## Crystals of space group Cmm2 that contain nitrogen and their lattice parameter a, bulk modulus, shear modulus and formation energy

In this section we compare 7 crystals of space group Cmm2 that contain nitrogen. With PET-OMAD-S in UPET, we calculate their lattice parameter a, bulk modulus, shear modulus and formation energy, which the table lists.

| crystal | a (Å) | bulk modulus (GPa) | shear modulus (GPa) | formation energy (eV/atom) |
|---|---|---|---|---|
| Zn3Al2Ge3N8 | 6.37 | 169 | 82.3 | -0.4446 |
| Ta2Nb2C3N | 5.72 | 275 | 137.9 | -0.5575 |
| Y2Al3In3N8 | 6.91 | 145 | 46.5 | -0.8643 |
| Sc2Al3In3N8 | 6.69 | 156 | 59.1 | -0.9306 |
| Ta2Nb2CN3 | 5.72 | 298 | 189.0 | -1.1318 |
| Y2Sc3In3N8 | 6.61 | 177 | 106.2 | -1.1498 |
| Sc3Al3Ga2N8 | 6.47 | 169 | 67.0 | -1.3003 |

- If we split the table, the 3 crystals that contain indium reach a mean lattice parameter a of 6.74 Å, and the rest reach 6.07 Å.
- Crystals with a higher shear modulus tend to have a smaller lattice parameter a.
- Compared with Zn3Al2Ge3N8, Y2Sc3In3N8 goes against the trend. It has a higher shear modulus, 106.2 GPa instead of 82.3 GPa, and still its lattice parameter a of 6.61 Å is larger than the 6.37 Å of Zn3Al2Ge3N8.